**Calculated substitution energy, change in volume per atom and distance to the site's neighbours of arsenic-doped crystals**

The table lists the substitution energy, change in volume per atom and distance to the site's neighbours of 8 arsenic-doped crystals, calculated with r2SCAN+D3(BJ)-ATM in the unnamed code.

| crystal | crystal structure | defect | substitution energy (eV) | change in volume (%) | mean distance to neighbours (Å) |
|---|---|---|---|---|---|
| MoSeS | R3m | As-doped, −3% biaxial strain in the (0001) plane, cell of 36 atoms | 2.350 | -0.7 | 2.52 |
| Zn2PN3 | Cmc2_1 | As-doped, cell of 36 atoms | 2.835 | 1.6 | 1.79 |
| MgAl2O4 | Cmcm | As-doped, cell of 70 atoms | 11.252 | 4.2 | 2.26 |
| AlAgSeS | R3m | As-doped, +3% biaxial strain in the (0001) plane, cell of 28 atoms | 0.881 | 0.1 | 2.53 |
| ZrSiO4 | I4_1/amd | As-doped, cell of 48 atoms | 9.423 | 3.5 | 2.13 |
| PdPtSi2 | P2_1/m | As-doped, −3% biaxial strain in the (010) plane, cell of 32 atoms | 0.983 | 0.8 | 2.65 |
| WSeS | P3m1 | As-doped, cell of 48 atoms | 2.013 | -0.1 | 2.54 |
| CaO | rock salt | As-doped, cell of 32 atoms | 8.351 | 5.9 | 2.64 |

Sorting by change in volume per atom roughly sorts by substitution energy too: a larger change in volume per atom mostly goes with a higher substitution energy. The tendency does not hold for As-doped AlAgSeS and As-doped MoSeS. With a change in volume per atom of 0.1 % against -0.7 %, As-doped AlAgSeS still has a substitution energy of 0.881 eV, which is lower than the 2.350 eV of As-doped MoSeS. The largest change in volume per atom in the table belongs to As-doped CaO (5.9 %), the smallest to As-doped MoSeS (-0.7 %). Among the 3 crystals that contain oxygen, the change in volume per atom averages 4.5 %. The other crystals average 0.3 %. The pure elements serve as the reservoir for added or removed atoms, and all defects are neutral.